The table lists 10 calcium-doped crystals. For each, it gives the substitution energy and change in volume per atom. All values were calculated with MACE-MPA-0 in MACE.

| crystal | crystal structure | defect | substitution energy (eV) | change in volume (%) |
|---|---|---|---|---|
| LaSb | rock salt | Ca-doped, cell of 32 atoms | 1.07 | -0.216 |
| Sc2CdS4 | spinel | Ca-doped, cell of 28 atoms | -2.46 | 1.086 |
| GeC7 | P-43m | Ca-doped, cell of 64 atoms | 3.96 | -0.064 |
| LaAgPb5 | P4/mmm | Ca-doped, cell of 28 atoms | 0.36 | 0.011 |
| LiNbO3 | R3c | Ca-doped, cell of 40 atoms | -2.40 | 2.392 |
| SrZrAg2Te4 | Cmm2 | Ca-doped, cell of 32 atoms | -2.90 | -3.183 |
| LaY2ScO6 | R3 | Ca-doped, cell of 30 atoms | 2.42 | 0.667 |
| Sr4As2O | I4/mmm | Ca-doped, cell of 35 atoms | 0.21 | -0.553 |
| KBa2AsBr2 | P-6m2 | Ca-doped, cell of 24 atoms | 0.28 | -2.318 |
| MgMnTe2 | P-4m2 | Ca-doped, cell of 32 atoms | -0.78 | 1.546 |

There is no clear trend between the substitution energy and the change in volume per atom. High and low values are mixed. The top value of the change in volume per atom belongs to Ca-doped LiNbO3: 2.392 %. The bottom value belongs to Ca-doped SrZrAg2Te4: -3.183 %.

Each defect is neutral. The energies assume that atoms go to or come from the pure elements.